## Comparison of crystals that contain cobalt by formation energy and volume per atom

We calculated the formation energy and volume per atom for 9 crystals that contain cobalt using PBE in VASP 6.6.1, and the results are gathered in the table.

```
crystal              formation energy (eV/atom)  volume per atom (Å³)
BaTl2Co3Pb4 (Cmcm)                        0.107                 24.53
ZnFeCo2 (P4/mmm)                         -0.044                 11.67
Al6Co2Mo3 (P-1)                          -0.134                 14.35
Lu4Co2Ni11B4 (Cmmm)                      -0.356                 13.03
CoPtRu2Si8 (P2/m)                        -0.359                 14.89
Zr4CoSb (P4/mcc)                         -0.388                 20.89
CoRuSi3 (P-4c2)                          -0.393                 13.21
Ta4CoP (P4/mcc)                          -0.474                 15.69
Co2Pt2Si3Ge (Pm)                         -0.562                 13.87
```

Of all entries, BaTl2Co3Pb4 has the largest volume per atom (24.53 Å³) and ZnFeCo2 has the smallest volume per atom (11.67 Å³). Knowing the formation energy of a crystal here tells you little about its volume per atom, because the two do not track each other in any clear way. With a formation energy of -0.388 eV/atom, Zr4CoSb is close to CoRuSi3 at -0.393 eV/atom. Their volumes per atom are not close, though, at 20.89 Å³ and 13.21 Å³. Keep in mind that such calculations say nothing about whether each of these crystals can actually be made. Some are known only from calculations.